Values of minimum direct gap, mean nearest-neighbour distance and density were computed with WC in SIESTA for 16 crystals that contain germanium. They are listed below. The mean atomic mass given in the table is obtained from the formula, not from the calculations.

\begin{tabular}{lrrrrr}
\hline
crystal & structure & minimum direct gap (eV) & mean nearest-neighbour distance (Å) & density (g/cm³) & mean atomic mass (u) \\
\hline
Sc2Ge2Te3S2 & Cm & 0.518 & 2.659 & 4.962 & 75.79 \\
SiGe & Pmma & 0.559 & 2.396 & 3.856 & 50.36 \\
Si3Ge & Pmma & 0.547 & 2.379 & 3.093 & 39.22 \\
Si9Ge & I-4 & 1.157 & 2.367 & 2.627 & 32.54 \\
ZrGe2N4 & R3m & 0.725 & 1.994 & 5.979 & 41.79 \\
GeSn3O8 & Immm & 0.284 & 1.992 & 6.490 & 46.40 \\
GeC & zinc blende & 3.743 & 1.991 & 5.780 & 42.32 \\
ZrGeO4 & P-4m2 & 0.847 & 1.966 & 5.919 & 37.98 \\
GeSnO4 & Cmmm & 0.316 & 1.948 & 6.361 & 42.56 \\
Ge3N4 & Fd-3m & 1.873 & 1.944 & 6.358 & 39.13 \\
ZnGeN2 & Pna2\_1 & 1.864 & 1.911 & 6.010 & 41.51 \\
SiGeO4 & Cmmm & 2.521 & 1.816 & 5.196 & 27.45 \\
Si3GeO8 & Immm & 3.381 & 1.787 & 4.725 & 23.74 \\
TiGe2O6 & C2 & 4.003 & 1.775 & 3.685 & 32.12 \\
GeO2 & Fd-3m & 2.117 & 1.737 & 2.693 & 34.88 \\
SiGeO4 & I4\_1/amd & 1.614 & 1.685 & 4.822 & 27.45 \\
\hline
\end{tabular}

There is a tendency for the minimum direct gap to be smaller in crystals whose mean atomic mass is higher. This does not hold for GeC and Si9Ge: GeC has the higher mean atomic mass of the two, 42.32 u compared with 32.54 u, while its minimum direct gap of 3.743 eV is larger than the 1.157 eV of Si9Ge. The minimum direct gap ranges from 0.284 eV for GeSn3O8 to 4.003 eV for TiGe2O6. The mean atomic mass of ZrGe2N4 is 41.79 u and that of GeC is 42.32 u, almost equal. Their minimum direct gaps differ clearly, 0.725 eV against 3.743 eV.